## Computed mean nearest-neighbour distance and surface energy for films with (11-20) faces that contain boron

This table gives calculated values, not measured ones: the mean nearest-neighbour distance and surface energy of 10 films with (11-20) faces that contain boron, obtained with MACE-MPA-0 in MACE 0.3.16.

```
crystal           crystal structure   film  mean nearest-neighbour distance (Å)  surface energy (J/m²)
VReB4(11-20)                  P-6m2  7.1 Å                                1.864                  2.764
LuB2(11-20)                  P6/mmm  8.0 Å                                2.028                  2.536
B5Sb2AsP2(11-20)                R3m  3.4 Å                                1.916                  0.609
B2PN(11-20)                     R3m  8.7 Å                                1.637                  0.605
AlBSbAs(11-20)                  R3m  5.8 Å                                2.149                  0.464
GaBP2(11-20)                   P3m1  7.0 Å                                2.039                  0.377
AlBSb2(11-20)                   R3m  6.1 Å                                2.272                  0.269
AlInBAs3(11-20)                P3m1  7.9 Å                                2.292                  0.206
InBP2(11-20)                   P3m1  3.7 Å                                2.046                  0.118
In2BAs3(11-20)                 P3m1  8.0 Å                                2.350                  0.108
```

A higher surface energy tends to go with a smaller mean nearest-neighbour distance in this table. The tendency does not hold between LuB2(11-20) and B2PN(11-20): the surface energy is 2.536 J/m² for LuB2(11-20) and 0.605 J/m² for B2PN(11-20), but the mean nearest-neighbour distance is 2.028 Å for LuB2(11-20) and 1.637 Å for B2PN(11-20), so LuB2(11-20) has the larger mean nearest-neighbour distance. Likewise, AlBSb2(11-20) reaches a higher surface energy than InBP2(11-20), 0.269 J/m² compared with 0.118 J/m², while its mean nearest-neighbour distance is larger, with 2.272 Å for AlBSb2(11-20) and 2.046 Å for InBP2(11-20). Among the 3 crystals that contain indium, the mean surface energy is 0.144 J/m², against 1.089 J/m² for all other entries.